The values in the following table, the mean nearest-neighbour distance and bulk modulus of 8 crystals of two elements, were obtained from WC calculations in Quantum ESPRESSO 7.5.

<table>
<tr><th>crystal</th><th>mean nearest-neighbour distance (Å)</th><th>bulk modulus (GPa)</th></tr>
<tr><td>IrSi2 (fluorite)</td><td>2.464</td><td>191</td></tr>
<tr><td>TiZn3 (Cu3Au type)</td><td>2.724</td><td>117</td></tr>
<tr><td>YN (rock salt)</td><td>2.431</td><td>171</td></tr>
<tr><td>InAs (rock salt)</td><td>2.830</td><td>72</td></tr>
<tr><td>GaN (rock salt)</td><td>2.116</td><td>229</td></tr>
<tr><td>Al3Rh (Cu3Au type)</td><td>2.719</td><td>146</td></tr>
<tr><td>Au2O (Pn-3m)</td><td>2.032</td><td>119</td></tr>
<tr><td>CsCl (rock salt)</td><td>3.457</td><td>14</td></tr>
</table>

On the whole, the mean nearest-neighbour distance is smaller where the bulk modulus is higher, although the rule is not strict. Not every pair fits, however. Compared with Au2O, IrSi2 has the higher bulk modulus, 191 GPa against 119 GPa, and still its mean nearest-neighbour distance of 2.464 Å is larger than the 2.032 Å of Au2O. Although the bulk modulus of TiZn3 (117 GPa) is close to that of Au2O (119 GPa), their mean nearest-neighbour distances differ clearly: 2.724 Å against 2.032 Å.